The table below lists volume per atom and maximum atomic spin moment for 11 crystals of space group R-3m, all calculated with HSE06 in the unnamed code.

```
crystal	volume per atom (Å³)	max. spin moment of an atom (μB)
MnPdO2	11.706	3.7
Gd2C	23.954	7.2
RePbF6	14.230	1.8
NiAgO2	11.491	1.3
VPbO2	14.413	1.7
SrReF6	13.865	1.8
CoNiS2	16.261	0.9
Mn4C3O	9.475	3.7
CoNiSe2	19.166	0.9
BaCoF6	14.295	3.6
CaReF6	12.948	1.8
```

Sorting the table by maximum atomic spin moment does not bring the volume per atom into any clear order. A mean volume per atom of 11.771 Å³ holds for the 4 crystals that contain oxygen, while the rest average 16.388 Å³. At one end of the volume per atom range we find Gd2C with 23.954 Å³, and at the other end Mn4C3O with 9.475 Å³.